I ran MACE-MPA-0 calculations in MACE 0.3.16 for 14 crystals of space group Immm. The table gives their formation energy and volume per atom.

```json
[
  {"crystal": "Mg3Zn2O5", "formation energy (eV/atom)": -2.27, "volume per atom (Å³)": 9.869},
  {"crystal": "TiGe3O8", "formation energy (eV/atom)": -2.12, "volume per atom (Å³)": 9.961},
  {"crystal": "Ge3SnO8", "formation energy (eV/atom)": -1.76, "volume per atom (Å³)": 10.451},
  {"crystal": "Sc2TaN3O", "formation energy (eV/atom)": -1.55, "volume per atom (Å³)": 12.795},
  {"crystal": "LuAl2N3", "formation energy (eV/atom)": -1.32, "volume per atom (Å³)": 10.183},
  {"crystal": "ZrTa4C5", "formation energy (eV/atom)": -0.71, "volume per atom (Å³)": 11.489},
  {"crystal": "Nb2PtSi2", "formation energy (eV/atom)": -0.70, "volume per atom (Å³)": 15.187},
  {"crystal": "Nb2CoSi2", "formation energy (eV/atom)": -0.68, "volume per atom (Å³)": 14.204},
  {"crystal": "ZrNbGe2", "formation energy (eV/atom)": -0.43, "volume per atom (Å³)": 17.967},
  {"crystal": "Sr3Al2Si2", "formation energy (eV/atom)": -0.41, "volume per atom (Å³)": 27.599},
  {"crystal": "Ta3WSi8", "formation energy (eV/atom)": -0.39, "volume per atom (Å³)": 14.210},
  {"crystal": "HfMoGe2", "formation energy (eV/atom)": -0.18, "volume per atom (Å³)": 17.139},
  {"crystal": "Al2Cu", "formation energy (eV/atom)": -0.06, "volume per atom (Å³)": 14.577},
  {"crystal": "IrRu2", "formation energy (eV/atom)": 0.02, "volume per atom (Å³)": 14.207}
]
```

Crystals with a higher formation energy mostly have a larger volume per atom as well. It is a tendency, not a strict rule. IrRu2 is one case that doesn't fit. Its formation energy of 0.02 eV/atom is higher than the −0.43 eV/atom of ZrNbGe2. Its volume per atom of 14.207 Å³ is smaller than the 17.967 Å³ of ZrNbGe2. A further case is Al2Cu next to Sr3Al2Si2. The formation energy is −0.06 eV/atom for Al2Cu and −0.41 eV/atom for Sr3Al2Si2, which makes it higher for Al2Cu. The volume per atom of Al2Cu, at 14.577 Å³, is still smaller than that of Sr3Al2Si2, at 27.599 Å³. Averaged over the 4 crystals that contain silicon, the volume per atom is 17.800 Å³. For the rest it is 12.864 Å³. For volume per atom, Sr3Al2Si2 is at the top with 27.599 Å³. Mg3Zn2O5 is at the bottom with 9.869 Å³.